### Calculated surface energy and mean nearest-neighbour distance of films with (11-20) faces

The table lists 10 films with (11-20) faces with their surface energy and mean nearest-neighbour distance. All values come from CHGNet 0.3.0+D3(BJ) calculations run in the chgnet package.

```
crystal,crystal structure,film,surface energy (J/m²),mean nearest-neighbour distance (Å)
MgZnO2(11-20),R-3m,9.1 Å,1.9,2.040
LiCoO2(11-20),R-3m,5.7 Å,1.3,1.894
Al2GaAsP2(11-20),P3m1,7.9 Å,0.7,2.345
Zn2SeS(11-20),R3m,7.9 Å,0.5,2.325
Ga3AlAs4(11-20),P3m1,10.1 Å,0.5,2.429
CdZnS2(11-20),P3m1,4.0 Å,0.4,2.315
InP(11-20),wurtzite,4.1 Å,0.4,2.473
MgZnTe2(11-20),R3m,6.6 Å,0.3,2.633
K2BrCl(11-20),R-3m,9.2 Å,0.3,3.120
LiAgCl2(11-20),R3m,4.0 Å,0.2,2.426
```

Put the surface energy next to the mean nearest-neighbour distance. Where the surface energy is higher, the mean nearest-neighbour distance is mostly smaller. Al2GaAsP2(11-20) and CdZnS2(11-20) break the pattern. The surface energy of Al2GaAsP2(11-20) is higher: 0.7 J/m² against 0.4 J/m². But its mean nearest-neighbour distance is larger: 2.345 Å against 2.315 Å. MgZnO2(11-20) has the highest surface energy here, 1.9 J/m². LiAgCl2(11-20) has the lowest, 0.2 J/m².